Calculated electron affinity and band gap of films that contain nitrogen

The 7 films that contain nitrogen in the table were treated with HSEsol in the unnamed code, and their electron affinity and band gap are given as calculated. The calculations rest on structures relaxed earlier with PBE.

```
crystal	crystal structure	film	electron affinity (eV)	band gap (eV)
ScAlIn2N4(010)	Cm	6.9 Å	3.361	2.214
BN(110)	zinc blende	6.4 Å	3.897	3.602
ScInN2(11-20)	–	7 Å, Sc at the surface	2.994	2.272
Al9SbAs2N6(100)	–	10 Å, Sb at the surface	3.651	1.994
La4Se3N2(100)	Pnnm	14.4 Å	2.484	1.149
Sc3AlN4(010)	C2/m	7.8 Å	2.344	1.662
YScIn2N4(11-20)	–	7 Å, Y at the surface	2.693	2.064
```

At the top of the electron affinity scale stands BN(110) with 3.897 eV, at the bottom Sc3AlN4(010) with 2.344 eV. Ordered by band gap, the crystals fall roughly into the same order of electron affinity.

One departure from this trend concerns ScInN2(11-20) and Al9SbAs2N6(100). Although the band gap of ScInN2(11-20) is larger (2.272 eV versus 1.994 eV), its electron affinity is smaller (2.994 eV versus 3.651 eV). A mean electron affinity of 2.848 eV is found for the 4 crystals that contain scandium, compared with 3.344 eV for all others.